### Computed effective electron mass and band gap for crystals that contain germanium

The table lists the effective electron mass and band gap of 6 crystals that contain germanium, calculated with RPBE in GPAW 26.7.0. All crystal structures had previously been relaxed using PBEsol. The mean atomic mass follows from the chemical formula alone.

```
crystal	structure	mean atomic mass (u)	electron mass (mₑ)	band gap (eV)
Si2GeO6	C2	25	0.5	4.957
ZrGeO4	Pc	38	1.0	3.681
GeO2	P3_221	35	0.4	3.612
TiGeO4	P-42_1m	31	1.5	1.613
GeSnO4	P-42_1m	43	0.2	1.115
GePbSeS	Pmn2_1	98	0.2	0.440
```

In general, the mean atomic mass is lower where the band gap is larger. ZrGeO4 and TiGeO4 are one exception to this tendency: ZrGeO4 has the larger band gap (3.681 eV against 1.613 eV), yet its mean atomic mass is higher (38 u against 31 u). Among these crystals, the band gap is largest for Si2GeO6 (4.957 eV) and smallest for GePbSeS (0.440 eV).